For 10 crystals of space group P6_3mc, the maximum zone-centre phonon frequency without LO shift, lattice parameter a and shear modulus were calculated with PBE+D3(BJ) using the unnamed plane-wave code, and the results are given in the following table.

| crystal | max. phonon at Γ, no LO shift (cm⁻¹) | a (Å) | shear modulus (GPa) |
|---|---|---|---|
| MoPI | 392 | 3.34 | 58 |
| WPI | 389 | 3.34 | 64 |
| ReTeS | 376 | 3.24 | 34 |
| TiTeS | 369 | 3.49 | 14 |
| ReSeS | 359 | 3.14 | 34 |
| GaS | 358 | 3.59 | 22 |
| GaInS2 | 322 | 3.72 | 18 |
| GaSe | 303 | 3.77 | 19 |
| GaInSe2 | 264 | 3.89 | 16 |
| GaInTe2 | 243 | 4.19 | 15 |

Crystals with a higher maximum zone-centre phonon frequency without LO shift tended to have a higher shear modulus as well. One exception was TiTeS, whose maximum zone-centre phonon frequency without LO shift of 369 cm⁻¹ was higher than the 303 cm⁻¹ of GaSe, while its shear modulus, 14 GPa, was lower than that of GaSe, 19 GPa.

No crystal in the table exceeded WPI in shear modulus (64 GPa), and none fell below TiTeS (14 GPa). Each step down the group in the series GaInS2 18 GPa, GaInSe2 16 GPa, GaInTe2 15 GPa brought a decrease in the shear modulus.